We now look at 10 point defects in crystals that contain oxygen. Their maximum atomic spin moment and gap between filled and empty levels, as given below, come from LDA calculations carried out in CP2K. The crystal structures used here had been relaxed beforehand with r2SCAN.

| crystal | crystal structure | defect | max. spin moment of an atom (μB) | gap between filled and empty levels (eV) |
|---|---|---|---|---|
| Mg2As2O7 | C2/m | O interstitial, cell of 34 atoms | 1.3 | 1.225 |
| LaVO4 | I4_1/amd | 4.17% N | 0.8 | 0.198 |
| Mg2GeO4 | spinel | P-doped, cell of 56 atoms | 0.8 | 0.000 |
| MgV2O6 | Amm2 | P-doped, cell of 36 atoms | 0.8 | 0.037 |
| MgO2 | Pa-3 | Br-doped, cell of 48 atoms | 0.6 | 1.054 |
| Zn2Sn3O8 | P6_3mc | Zn vacancy (4-fold site), cell of 25 atoms | 0.5 | 0.141 |
| ZrO2 | P2_1/c | Cd-doped, cell of 24 atoms | 0.5 | 0.000 |
| ZnO | rock salt | P-doped, cell of 54 atoms | 0.4 | 0.000 |
| CaLaAlO4 | I4mm | Zn-doped, cell of 35 atoms | 0.1 | 0.000 |
| ScVO4 | I4_1/a | 10% Pb | 0.1 | 0.000 |

Crystals with a larger maximum atomic spin moment mostly have a larger gap between filled and empty levels as well, although this is a tendency rather than a strict rule. Compare P-doped Mg2GeO4 with the Zn vacancy in Zn2Sn3O8. Although the maximum atomic spin moment of P-doped Mg2GeO4 (0.8 μB) is larger than that of the Zn vacancy in Zn2Sn3O8 (0.5 μB), the gap between filled and empty levels of P-doped Mg2GeO4 (0.000 eV) is smaller than that of the Zn vacancy in Zn2Sn3O8 (0.141 eV). P-doped MgV2O6 and Br-doped MgO2 form a further exception. The maximum atomic spin moment of P-doped MgV2O6 is larger (0.8 μB against 0.6 μB for Br-doped MgO2), while the gap between filled and empty levels of P-doped MgV2O6 is smaller, with 0.037 eV against 1.054 eV. The 4 crystals that contain magnesium have a mean gap between filled and empty levels of 0.579 eV, while the others have a mean of 0.057 eV.